Computed distance to the site's neighbours, change in volume per atom and maximum atomic spin moment, point defects in crystals that contain tellurium

Below are the distance to the site's neighbours, change in volume per atom and maximum atomic spin moment for 9 point defects in crystals that contain tellurium. All values are my own calculations, done with PBEsol in Quantum ESPRESSO.

| crystal | crystal structure | defect | mean distance to neighbours (Å) | change in volume (%) | max. spin moment of an atom (μB) |
|---|---|---|---|---|---|
| Cd4Te3Se | R3m | 25% V | 2.68 | −4.03 | 2.4 |
| MnTe | NiAs type | Ni-doped, cell of 36 atoms | 2.77 | −1.63 | 3.8 |
| Cd5Te4Se | R3m | Mn-doped, cell of 30 atoms | 2.62 | −1.01 | 4.2 |
| Rb2Te | antifluorite | P-doped, cell of 24 atoms | 3.54 | −1.81 | 0.7 |
| CsAuTe | Pmma | As-doped, −2.4% biaxial strain in the (001) plane, cell of 24 atoms | 2.43 | 0.02 | 0.2 |
| Li2ZrTeO6 | R3 | Nb-doped, cell of 40 atoms | 1.98 | 0.40 | 0.1 |
| Zn2TeS | R3m | 7.14% Ga | 2.61 | 1.37 | 0.2 |
| In2CuAgTe4 | I-4 | Ti-doped, cell of 32 atoms | 2.67 | −0.87 | 0.7 |
| K9Te3H2F | P-3m1 | Cl-doped, cell of 30 atoms | 3.59 | 3.01 | 0.0 |

On the whole, the change in volume per atom is smaller where the maximum atomic spin moment is larger. One pair that does not fit is Mn-doped Cd5Te4Se (maximum atomic spin moment 4.2 μB, change in volume per atom −1.01 %) and Cd4Te3Se with 25% V (maximum atomic spin moment 2.4 μB, change in volume per atom −4.03 %). The maximum atomic spin moment of Mn-doped Cd5Te4Se is larger, and still its change in volume per atom is larger. I get the largest maximum atomic spin moment for Mn-doped Cd5Te4Se, at 4.2 μB, and the smallest maximum atomic spin moment for Cl-doped K9Te3H2F, at 0.0 μB.